### Table of ionisation energy and electron affinity for films that contain oxygen

The ionisation energy and electron affinity were calculated for 6 films that contain oxygen. The method is HLE16. The program is VASP. All structures had been relaxed with HSE06 first. That is a different method from the one used here.

```
crystal	crystal structure	film	ionisation energy (eV)	electron affinity (eV)
NiWO4(010)	P2/c	16.9 Å	9.639	9.12
Ba4P2O(110)	Cmce	16.2 Å	2.888	1.40
HfO2(010)	Pnma	9.9 Å	9.107	5.15
SrCa4O5(010)	C2/m	3.4 Å	4.585	1.34
SrZnO2(010)	Pnma	6.6 Å	6.224	2.83
Co2As2O7(110)	C2/m	5.0 Å	8.244	7.75
```

The electron affinity is largest for NiWO4(010) (9.12 eV) and smallest for SrCa4O5(010) (1.34 eV). The electron affinity and the ionisation energy tend to rise together. A larger electron affinity mostly goes with a higher ionisation energy. One exception is Ba4P2O(110). It has a larger electron affinity than SrCa4O5(010) (1.40 eV against 1.34 eV), but a lower ionisation energy (2.888 eV against 4.585 eV).